### Calculated longitudinal speed of sound, elastic constant C33 and elastic constant C12 for crystals that contain tellurium

I ran PET-OMat-S+D3(BJ) calculations in UPET for 10 crystals that contain tellurium, and the table collects the resulting longitudinal speed of sound, elastic constant C33 and elastic constant C12.

| crystal | longitudinal speed of sound (km/s) | C33 (GPa) | C12 (GPa) |
|---|---|---|---|
| CsPt2Te3 (R-3m) | 2.317 | 22 | 23 |
| HgTe (wurtzite) | 2.741 | 71 | 35 |
| HgCdTe2 (R3m) | 2.859 | 64 | 32 |
| Hg6TeS5 (P31m) | 2.983 | 83 | 45 |
| HgZnTe2 (R3m) | 3.055 | 77 | 31 |
| Cd6Te5Se (P31m) | 3.156 | 70 | 36 |
| Cd2TeS (P-4m2) | 3.494 | 58 | 30 |
| Al2CuAgTe4 (I-42m) | 3.751 | 70 | 49 |
| MgZn2Te2Se (I-4m2) | 3.842 | 66 | 22 |
| MgCd4TeS4 (I-4m2) | 3.980 | 59 | 36 |

In this table I find no clear connection between the elastic constant C12 and the longitudinal speed of sound. On average, the longitudinal speed of sound is 2.909 km/s for the 4 crystals that contain mercury and 3.423 km/s for the rest. MgCd4TeS4 has the highest longitudinal speed of sound here (3.980 km/s), while CsPt2Te3 sits at the other end with 2.317 km/s.